Computed lattice parameter a and maximum zone-centre phonon frequency without LO shift of crystals of space group Pm-3m that contain silicon

The data cover 7 crystals of space group Pm-3m that contain silicon. Their lattice parameter a and maximum zone-centre phonon frequency without LO shift were computed in the unnamed plane-wave code at the PBEsol level. No calculation was needed for the mean atomic mass. The formula determines it.

| crystal | a (Å) | mean atomic mass (u) | max. phonon at Γ, no LO shift (cm⁻¹) |
|---|---|---|---|
| NiPd3Si8 | 5.6656 | 50.22 | 375.2 |
| Pd3PtSi8 | 5.7545 | 61.59 | 378.7 |
| TiPd3Si8 | 5.7978 | 49.32 | 379.4 |
| Pd3RuSi8 | 5.6971 | 53.75 | 383.4 |
| CoPd3Si8 | 5.6249 | 50.24 | 395.9 |
| Hf3SiN4 | 4.4873 | 77.45 | 523.9 |
| NbSi3N4 | 4.2810 | 29.15 | 541.2 |

A higher maximum zone-centre phonon frequency without LO shift tends to go with a smaller lattice parameter a. The rule does not hold for every pair. TiPd3Si8 and NiPd3Si8 form an exception. The maximum zone-centre phonon frequency without LO shift of TiPd3Si8 is 379.4 cm⁻¹, against 375.2 cm⁻¹ for NiPd3Si8. The lattice parameter a of TiPd3Si8 is 5.7978 Å, which is larger than the 5.6656 Å of NiPd3Si8. The maximum zone-centre phonon frequency without LO shift ranges from 375.2 cm⁻¹ for NiPd3Si8 to 541.2 cm⁻¹ for NbSi3N4.